We consider here 6 crystals that contain niobium, whose band gap, effective hole mass and effective electron mass were computed with LDA in SIESTA 5.4.2 and are listed in the table that follows. The crystal structures had previously been relaxed with PBEsol.

| crystal | band gap (eV) | hole mass (mₑ) | electron mass (mₑ) |
|---|---|---|---|
| TaNbAg2O6 (R3) | 1.5 | 1.75 | 0.57 |
| NbVAg2O6 (Fm-3m) | 0.3 | 1.52 | 0.25 |
| Ba3Zr2Nb2O12 (R-3m) | 2.0 | 1.32 | 0.50 |
| BaSr2Zr2Nb2O12 (R3m) | 2.0 | 1.31 | 0.57 |
| KLiTaNbS6 (R3) | 0.5 | 1.04 | 0.48 |
| KLiTaNbSe6 (R3) | 0.4 | 0.70 | 0.44 |

On the whole, crystals with a larger band gap also have a larger effective electron mass, though the tendency is not without exceptions. Compare Ba3Zr2Nb2O12 with TaNbAg2O6: the band gap is larger for Ba3Zr2Nb2O12 (2.0 eV, against 1.5 eV), whereas the effective electron mass is smaller (0.50 mₑ, against 0.57 mₑ).